Calculations with MACE-MPA-0 in MACE have now been completed for 16 crystals that contain tellurium, and the table presents the resulting bulk modulus, volume per atom and longitudinal speed of sound.

| crystal | bulk modulus (GPa) | volume per atom (Å³) | longitudinal speed of sound (km/s) |
|---|---|---|---|
| TiFeTe (half-Heusler) | 186.3 | 16.3 | 5.805 |
| Y4TeSeO4 (Cmmm) | 71.2 | 18.6 | 4.278 |
| YCuTeO (P3m1) | 61.4 | 21.4 | 3.855 |
| LaAgTeS (P2_1/c) | 53.9 | 25.7 | 3.582 |
| Ge4Te3Se (P4/mmm) | 51.7 | 26.0 | 3.945 |
| Zn3TeSeS (P3m1) | 51.2 | 24.5 | 4.060 |
| Mg3ZnTeS3 (Amm2) | 49.4 | 24.9 | 4.822 |
| Zn6Te5Se (P31m) | 47.4 | 28.8 | 3.771 |
| Zn5Te4S (R3m) | 46.4 | 28.0 | 3.781 |
| Ge2Pb2Te3Se (Pmmm) | 44.9 | 30.4 | 3.326 |
| MgZn2Te2Se (Cm) | 42.5 | 29.2 | 3.790 |
| MgZnCd2TeSe3 (P1) | 42.2 | 29.2 | 3.639 |
| CdAu2GeTe4 (Amm2) | 36.1 | 33.3 | 2.595 |
| Cd3Hg2Te3Se2 (R3m) | 35.4 | 34.4 | 2.919 |
| CdSnTeS (R3m) | 32.6 | 27.1 | 2.663 |
| GaInCdTe4 (P222) | 26.9 | 35.7 | 2.859 |

At the upper end of the range, TiFeTe reaches a bulk modulus of 186.3 GPa. At the lower end stands GaInCdTe4, with 26.9 GPa. On the whole, bulk modulus and volume per atom move in opposite directions across the table, although individual crystals depart from this. One departure from the trend concerns Ge2Pb2Te3Se and CdSnTeS. With a bulk modulus of 44.9 GPa, Ge2Pb2Te3Se lies above CdSnTeS at 32.6 GPa, but its volume per atom, 30.4 Å³, is larger than that of CdSnTeS, 27.1 Å³.